We ran r2SCAN calculations in the unnamed plane-wave code for 13 boron-doped crystals and report their distance to the site's neighbours and density of states near the Fermi level in the following table.

```
crystal     crystal structure                                                            defect  mean distance to neighbours (Å)  DOS within 0.4 eV of the Fermi level (states/eV per atom)
Co3CuN                  Pm-3m                                         B-doped, cell of 40 atoms                             1.88                                                        0.5
ZrHfN                    Cmmm                                         B-doped, cell of 24 atoms                             2.33                                                        0.4
ZrHfTiN3                 Imm2                                         B-doped, cell of 30 atoms                             2.24                                                        0.4
TaNb2SiC4                P3m1                                         B-doped, cell of 32 atoms                             2.13                                                        0.4
HfNb3C2N2               P-6m2                                         B-doped, cell of 32 atoms                             2.27                                                        0.3
Ti4TaAl2C3                R3m                                         B-doped, cell of 40 atoms                             2.16                                                        0.3
HfWGeC                    R3m                                         B-doped, cell of 28 atoms                             2.23                                                        0.3
TiWC2                    R-3m                                         B-doped, cell of 52 atoms                             2.19                                                        0.3
HfTa2Nb2C5                R3m                                         B-doped, cell of 30 atoms                             2.27                                                        0.3
Zr2CN                    Pmmm  B-doped, +3% biaxial strain in the (100) plane, cell of 32 atoms                             2.36                                                        0.2
NbSi5C6                  P3m1                                         B-doped, cell of 48 atoms                             1.93                                                        0.2
SiGeSn2                  P3m1                                         B-doped, cell of 32 atoms                             2.30                                                        0.1
SiGe6C                   P3m1                                         B-doped, cell of 32 atoms                             2.10                                                        0.1
```

We see no clear connection between the density of states near the Fermi level and the distance to the site's neighbours among these crystals. Averaged over the 3 crystals that contain zirconium, the distance to the site's neighbours is 2.31 Å. For the rest it is 2.15 Å. B-doped Zr2CN has the largest distance to the site's neighbours in the table, 2.36 Å, and B-doped Co3CuN the smallest, 1.88 Å.